This table contains 14 bismuth-doped crystals together with their distance to the site's neighbours, substitution energy and change in volume per atom, each calculated with PBEsol as implemented in GPAW 26.7.0.

| crystal | crystal structure | defect | mean distance to neighbours (Å) | substitution energy (eV) | change in volume (%) |
|---|---|---|---|---|---|
| InSb | zinc blende | Bi-doped, cell of 32 atoms | 2.878 | 0.278 | 0.6 |
| NbGeSb | P4/nmm | Bi-doped, cell of 24 atoms | 3.063 | 0.707 | 0.8 |
| FeCu2SnS4 | Fmm2 | Bi-doped, cell of 32 atoms | 2.653 | 0.751 | 1.4 |
| Si2Ge9Sn | P3m1 | Bi-doped, cell of 48 atoms | 2.702 | 0.793 | 0.7 |
| Ge7Sn | R3m | Bi-doped, cell of 32 atoms | 2.711 | 0.847 | 1.4 |
| Si2GeSn | R3m | Bi-doped, cell of 28 atoms | 2.682 | 0.974 | 0.7 |
| GaAs | zinc blende | Bi-doped, cell of 32 atoms | 2.653 | 1.009 | 2.0 |
| PbTe | NiAs type | Bi-doped, cell of 32 atoms | 3.194 | 1.111 | -0.3 |
| SiGe2 | I-4m2 | Bi-doped, cell of 30 atoms | 2.704 | 1.286 | 2.3 |
| SiGe | R3m | Bi-doped, cell of 40 atoms | 2.645 | 1.478 | 1.5 |
| Si | diamond | Bi-doped, cell of 54 atoms | 2.617 | 1.506 | 1.2 |
| Si2Ge3C | Cm | Bi-doped, cell of 36 atoms | 2.296 | 1.682 | 2.1 |
| ZnTe | wurtzite | Bi-doped, cell of 36 atoms | 2.635 | 1.873 | 0.3 |
| Zn6Be2TeSeS6 | Pm | Bi-doped, cell of 32 atoms | 2.569 | 3.515 | 2.8 |

Crystals with a higher substitution energy tend to have a smaller distance to the site's neighbours, although not without exception. One deviation concerns Bi-doped PbTe and Bi-doped FeCu2SnS4: with 1.111 eV against 0.751 eV, Bi-doped PbTe has the higher substitution energy, yet its distance to the site's neighbours, 3.194 Å, is larger than the 2.653 Å of Bi-doped FeCu2SnS4.